Crystals of space group P-3m1 that contain palladium: formation energy and mean nearest-neighbour distance

To get a feel for how such data can be read, we start from a table of 16 crystals of space group P-3m1 that contain palladium. Their formation energy and mean nearest-neighbour distance were calculated with r2SCAN in the unnamed plane-wave code.

```
crystal      formation energy (eV/atom)  mean nearest-neighbour distance (Å)
Au5PdSn6                          −0.20                               2.8135
AgPdSn2                           −0.21                               2.7548
CuAuPd2Sn2                        −0.22                               2.7119
CoCu2Pd3Sn6                       −0.22                               2.6317
In2Au2Pd                          −0.28                               2.7553
AuPdSn2                           −0.33                               2.7669
Co2PdSi6                          −0.34                               2.2858
NiPdSn2                           −0.35                               2.6253
CuPd5Sn6                          −0.41                               2.7104
Pd3Si2                            −0.46                               2.4823
TiPdTe4                           −0.55                               2.7392
In3Pd2                            −0.56                               2.7560
HfPdTe4                           −0.64                               2.7934
Al3Pd2                            −0.81                               2.5357
ThHf3Pd12                         −0.88                               2.8040
Th3HfPd12                         −0.93                               2.8734
```

It is worth checking whether the formation energy and the mean nearest-neighbour distance are related, but in this table there is no clear connection between them.